# Point defects in crystals that contain nitrogen: calculated substitution energy and maximum gap near the Fermi level

The table below lists 10 point defects in crystals that contain nitrogen together with their substitution energy and maximum gap near the Fermi level, all of which were calculated with PBEsol in the unnamed code.

| crystal | crystal structure | defect | substitution energy (eV) | max. gap near the Fermi level (eV) |
|---|---|---|---|---|
| Y3AlN4 | R-3m | O-doped, cell of 32 atoms | -3.215 | 0.3 |
| GaN | wurtzite | Al-doped, cell of 48 atoms | -1.738 | 2.0 |
| Si3GeSn2N8 | Pm | In-doped, cell of 28 atoms | 1.561 | 2.0 |
| AlGa3In2N6 | P3m1 | P-doped, cell of 48 atoms | 1.803 | 0.4 |
| Si3N4 | P31c | Al-doped, cell of 28 atoms | 1.817 | 4.7 |
| Y2CN2O2 | P6_3/mmc | Si-doped, cell of 42 atoms | 1.840 | 2.0 |
| Ge3N4 | Fd-3m | S-doped, cell of 28 atoms | 2.380 | 0.6 |
| Al2Ga4P5N | C2 | Pb-doped, cell of 36 atoms | 2.742 | 0.3 |
| Mg2TaN3 | C2/m | Mo-doped, cell of 36 atoms | 2.856 | 0.8 |
| YScGaN3 | P3m1 | Ca-doped, cell of 24 atoms | 3.217 | 0.8 |

The maximum gap near the Fermi level does not appear to follow the substitution energy in any clear way for these crystals.

All defects are taken to be neutral, and the energies are given for atoms exchanged with the pure elements.